We calculate the density of states near the Fermi level and Fermi velocity of 9 crystals that contain silicon with SCAN, running VASP, and collect the results in this table. All structures use geometries that PBEsol relaxed beforehand. Unlike the other columns, the mean atomic mass follows from the formula rather than from the calculations.

```
crystal  structure  mean atomic mass (u)  DOS within 0.2 eV of the Fermi level (states/eV per atom)  mean Fermi velocity (×10⁵ m/s)
HfTaSi2       Pmmm                103.90                                                      0.456                            6.45
CoSi2     fluorite                 38.37                                                      0.323                            7.95
MgSiP2        R-3m                 28.58                                                      0.309                            5.87
MnRu2Si    Heusler                 71.29                                                      0.529                            3.37
NbSiC2         R3m                 36.25                                                      0.431                            3.49
SiGeP2          Cm                 40.67                                                      0.183                           13.52
MnNi2Si    Heusler                 50.10                                                      0.512                            5.16
HfSiGe2      P-4m2                 87.96                                                      0.328                            3.53
SrSiSb2       P3m1                 89.81                                                      0.846                            2.71
```

SrSiSb2 shows the lowest Fermi velocity (2.71 ×10⁵ m/s), while SiGeP2 shows the highest (13.52 ×10⁵ m/s). The data show a tendency for the Fermi velocity to fall as the density of states near the Fermi level rises, so crystals with a higher density of states near the Fermi level mostly show a lower Fermi velocity. The tendency does not hold for HfTaSi2 and HfSiGe2. Although HfTaSi2 has a higher density of states near the Fermi level (0.456 states/eV per atom, against 0.328 states/eV per atom for HfSiGe2), its Fermi velocity of 6.45 ×10⁵ m/s is higher than the 3.53 ×10⁵ m/s of HfSiGe2. One more exception comes from MnNi2Si and NbSiC2. Although MnNi2Si has the higher density of states near the Fermi level, 0.512 states/eV per atom compared with 0.431 states/eV per atom, its Fermi velocity of 5.16 ×10⁵ m/s is higher than the 3.49 ×10⁵ m/s of NbSiC2. CoSi2 and HfSiGe2 have nearly the same density of states near the Fermi level (0.323 states/eV per atom and 0.328 states/eV per atom) but clearly different Fermi velocities (7.95 ×10⁵ m/s and 3.53 ×10⁵ m/s).